# Point defects in crystals that contain niobium compared by maximum atomic spin moment and gap between filled and empty levels

For 6 point defects in crystals that contain niobium, the maximum atomic spin moment and gap between filled and empty levels were calculated with PW91 in SIESTA, and the results are collected below. Before these calculations, the structures were relaxed with PBE, which is not the method used for the values themselves.

| crystal | crystal structure | defect | max. spin moment of an atom (μB) | gap between filled and empty levels (eV) |
|---|---|---|---|---|
| LiNbO3 | R3c | Nb-on-Li antisite, cell of 40 atoms | 0.7 | 0.09 |
| TaNbO5 | Pmn2_1 | P-doped, cell of 28 atoms | 0.7 | 0.34 |
| NbAlO4 | C2/m | N-doped, cell of 48 atoms | 0.6 | 0.80 |
| Nb2O5 | C2/c | O vacancy (next to 2 Nb), cell of 27 atoms | 0.5 | 0.00 |
| Nb3Ga3N8 | Pm | Zn-doped, cell of 28 atoms | 0.2 | 0.00 |
| Li2TaNbO6 | R3 | Li vacancy (site 1 of 2), cell of 39 atoms | 0.1 | 0.00 |

On the whole, the maximum atomic spin moment is larger where the gap between filled and empty levels is larger, although the rule is not strict. N-doped NbAlO4 and the Nb-on-Li antisite in LiNbO3 provide a counterexample. The gap between filled and empty levels of N-doped NbAlO4 is larger (0.80 eV against 0.09 eV), but the maximum atomic spin moment of N-doped NbAlO4 is smaller (0.6 μB against 0.7 μB).